Effective electron mass and minimum direct gap in crystals of space group R3m, computed values

We ran PW91 calculations in SIESTA 5.4.2 for 10 crystals of space group R3m. The table shows the resulting effective electron mass and minimum direct gap. Before these calculations, the structures were relaxed with a different method, PBEsol. The column with mean atomic mass is not a result of the calculations. It follows directly from the formula.

```
crystal      mean atomic mass (u)  electron mass (mₑ)  minimum direct gap (eV)
Cd4HgTe5                      129               0.039                    0.436
ScZnAlO4                       29               0.411                    3.468
Sn4SeS7                        65               0.380                    0.923
Pb5Te2Se2S                    148               0.129                    0.546
Sc2AlGaN4                      30               0.379                    1.462
RbLiTaNbO6                     46               0.764                    2.461
Si4GeC5                        25               0.379                    3.438
CsLiTaNbO6                     51               1.028                    2.674
Hf2NiPtSn2                    141               0.788                    1.140
Mg2Zn3Se2S3                    50               0.177                    2.145
```

Crystals with a higher mean atomic mass tend to have a smaller minimum direct gap. Not all crystals follow it. CsLiTaNbO6 has a higher mean atomic mass than Sc2AlGaN4, 51 u versus 30 u. Its minimum direct gap, however, is larger: 2.674 eV versus 1.462 eV.

Keep in mind that some of these crystals exist only on paper. Calculations like these cannot tell whether all of them can be made.